Here you'll find 12 boron interstitials. For each, the maximum shift of a host atom and density of states near the Fermi level were calculated with r2SCAN in the unnamed code.

```
crystal     crystal structure                                                                      defect  max. shift of a host atom (Å)  DOS within 0.4 eV of the Fermi level (states/eV per atom)
NiRu                     R-3m                                            B interstitial, cell of 33 atoms                          0.272                                                       1.25
V15Ru                   Pm-3m                                            B interstitial, cell of 33 atoms                          0.533                                                       1.23
NiTe                NiAs type  B interstitial, +0.5% biaxial strain in the (0001) plane, cell of 33 atoms                          0.987                                                       0.59
W2MoN3                    R32                                            B interstitial, cell of 25 atoms                          0.727                                                       0.41
ScZnSi                  P-6m2                                            B interstitial, cell of 37 atoms                          0.320                                                       0.41
W3Mo2N5                    Cm                                            B interstitial, cell of 31 atoms                          0.799                                                       0.39
Mg3ZnIn2                P-62m                                            B interstitial, cell of 37 atoms                          0.256                                                       0.37
Ba2MoO4                I4/mmm                                            B interstitial, cell of 36 atoms                          0.211                                                       0.36
LiHg3                P6_3/mmc  B interstitial, +1.2% biaxial strain in the (0001) plane, cell of 25 atoms                          0.178                                                       0.29
ZrBe5                  P6/mmm                                            B interstitial, cell of 55 atoms                          0.720                                                       0.24
Al3Rh2Ru               P4/mmm                                            B interstitial, cell of 25 atoms                          0.488                                                       0.23
Ba2NaTa3O9              P-3m1                                            B interstitial, cell of 31 atoms                          1.296                                                       0.18
```

Among these, the B interstitial in NiRu has the highest density of states near the Fermi level (1.25 states/eV per atom) and the B interstitial in Ba2NaTa3O9 has the lowest density of states near the Fermi level (0.18 states/eV per atom). For this set, the density of states near the Fermi level and the maximum shift of a host atom look largely unrelated. For the 3 crystals that contain ruthenium, the mean density of states near the Fermi level comes to 0.90 states/eV per atom. The remaining crystals average 0.36 states/eV per atom.